# Change in volume per atom, substitution energy and distance to the site's neighbours of point defects in crystals that contain boron

The table lists 14 point defects in crystals that contain boron together with their change in volume per atom, substitution energy and distance to the site's neighbours, as calculated with MACE-MPA-0 in MACE.

```json
[
  {"crystal": "B6As", "crystal structure": "R-3m", "defect": "C-doped, cell of 28 atoms", "change in volume (%)": -0.869, "substitution energy (eV)": 1.30, "mean distance to neighbours (Å)": 1.807},
  {"crystal": "AlB2Sb2As", "crystal structure": "P3m1", "defect": "Bi-doped, cell of 24 atoms", "change in volume (%)": 0.630, "substitution energy (eV)": 0.74, "mean distance to neighbours (Å)": 2.389},
  {"crystal": "RhB", "crystal structure": "NiAs type", "defect": "C-doped, cell of 32 atoms", "change in volume (%)": -0.118, "substitution energy (eV)": 2.26, "mean distance to neighbours (Å)": 2.206},
  {"crystal": "Th3B2C3", "crystal structure": "P2/m", "defect": "S-doped, cell of 32 atoms", "change in volume (%)": 0.493, "substitution energy (eV)": -0.63, "mean distance to neighbours (Å)": 1.786},
  {"crystal": "Na3BN2", "crystal structure": "P2_1/c", "defect": "Ge-doped, cell of 24 atoms", "change in volume (%)": 8.114, "substitution energy (eV)": 3.29, "mean distance to neighbours (Å)": 1.798},
  {"crystal": "BN", "crystal structure": "wurtzite", "defect": "Cu-doped, cell of 48 atoms", "change in volume (%)": 4.523, "substitution energy (eV)": 6.68, "mean distance to neighbours (Å)": 1.841},
  {"crystal": "ScBAs2", "crystal structure": "Cm", "defect": "Sn-doped, cell of 36 atoms", "change in volume (%)": 1.232, "substitution energy (eV)": 2.64, "mean distance to neighbours (Å)": 3.130},
  {"crystal": "Sc3InB", "crystal structure": "Pm-3m", "defect": "N-doped, cell of 35 atoms", "change in volume (%)": -1.315, "substitution energy (eV)": -3.60, "mean distance to neighbours (Å)": 2.263},
  {"crystal": "MgAlB4", "crystal structure": "Immm", "defect": "Cd-doped, cell of 24 atoms", "change in volume (%)": 4.043, "substitution energy (eV)": 2.46, "mean distance to neighbours (Å)": 2.525},
  {"crystal": "GaBO3", "crystal structure": "R-3c", "defect": "Ge-doped, cell of 40 atoms", "change in volume (%)": -0.502, "substitution energy (eV)": 1.25, "mean distance to neighbours (Å)": 1.958},
  {"crystal": "Fe2B", "crystal structure": "I4/mcm", "defect": "Al-doped, cell of 24 atoms", "change in volume (%)": 4.680, "substitution energy (eV)": 1.92, "mean distance to neighbours (Å)": 2.298},
  {"crystal": "Fe2MoB4", "crystal structure": "Immm", "defect": "Re-doped, cell of 35 atoms", "change in volume (%)": -0.353, "substitution energy (eV)": 1.36, "mean distance to neighbours (Å)": 2.370},
  {"crystal": "ZrTaB4", "crystal structure": "P6/mmm", "defect": "Hf-doped, cell of 24 atoms", "change in volume (%)": -0.637, "substitution energy (eV)": -0.07, "mean distance to neighbours (Å)": 2.536},
  {"crystal": "Nb3B2", "crystal structure": "P4/mbm", "defect": "C-doped, cell of 30 atoms", "change in volume (%)": -0.469, "substitution energy (eV)": 1.27, "mean distance to neighbours (Å)": 1.777}
]
```

The change in volume per atom is largest for Ge-doped Na3BN2 and smallest for N-doped Sc3InB, with values of 8.114 % and −1.315 %. On the whole, the change in volume per atom follows the substitution energy upward, although some crystals may not fit the trend. Compare C-doped B6As with S-doped Th3B2C3. The substitution energy is higher for C-doped B6As (1.30 eV against −0.63 eV), but the change in volume per atom of C-doped B6As is smaller (−0.869 % against 0.493 %).

All defects here are neutral. Their energies refer to atoms exchanged with the pure elements.